# The Fermi velocity and lattice parameter a of crystals with the Heusler structure from calculation

Collected below are the Fermi velocity and lattice parameter a of 12 crystals with the Heusler structure, obtained from r2SCAN calculations carried out with GPAW.

```
crystal,mean Fermi velocity (×10⁵ m/s),a (Å)
AlRu2Mo,2.492,6.09
Hf2ZnPd,3.048,6.62
Mn2WSn,3.066,6.07
CdCo2Ge,4.504,5.96
TaV2W,4.818,6.24
Li2CdSi,8.092,6.32
Au2PdSn,8.149,6.62
MnAlCu2,8.451,5.93
FeCo2Ge,9.886,5.71
Cu2AgGe,10.490,6.11
LiGa2Pt,11.198,6.11
LiMg2Hg,11.642,6.75
```

Of the crystals listed, LiMg2Hg has the highest Fermi velocity, at 11.642 ×10⁵ m/s, and AlRu2Mo the lowest, at 2.492 ×10⁵ m/s. In this set, knowing the lattice parameter a of a crystal says little about its Fermi velocity.